### Results for crystals that contain antimony: maximum zone-centre phonon frequency without LO shift, minimum optical phonon frequency and density

The table lists the maximum zone-centre phonon frequency without LO shift, minimum optical phonon frequency and density of 13 crystals that contain antimony, calculated with PET-OMAD-S in UPET 0.3.1.

| crystal | max. phonon at Γ, no LO shift (cm⁻¹) | min. optical phonon at Γ (cm⁻¹) | density (g/cm³) |
|---|---|---|---|
| Al3GaSb2As2 (R3m) | 353.5 | 43.0 | 4.355 |
| In2BSb2P (P3m1) | 531.4 | 35.2 | 5.592 |
| TaNbSb2O10 (Pm) | 957.8 | -74.5 | 5.823 |
| In3Au2Sb (R3m) | 128.9 | 22.3 | 9.944 |
| Al3In3Sb2N4 (P3m1) | 748.5 | -30.9 | 5.625 |
| IrSbS (Pmn2_1) | 354.6 | 93.5 | 10.093 |
| Al2Ga3Sb4As (Cm) | 329.2 | 51.2 | 4.982 |
| GaIn3Sb3As (Pmm2) | 204.7 | 37.7 | 5.643 |
| AlIn2Sb2N (I-4m2) | 377.6 | 44.1 | 5.638 |
| MgPdSb (half-Heusler) | 224.1 | 150.6 | 6.815 |
| AlInSbN (R3m) | 670.6 | 71.0 | 5.399 |
| B4Sb3P (P-43m) | 661.7 | 121.0 | 5.702 |
| Ca2SnSb (Amm2) | 195.7 | 40.3 | 4.629 |

With 957.8 cm⁻¹, TaNbSb2O10 has the highest maximum zone-centre phonon frequency without LO shift of all, while the maximum zone-centre phonon frequency without LO shift of In3Au2Sb, 128.9 cm⁻¹, is the lowest in the table. In this table, the minimum optical phonon frequency and the maximum zone-centre phonon frequency without LO shift are not related in any clear way. Where the table shows a negative phonon frequency, the mode is imaginary, and the structure cannot be stable in this form.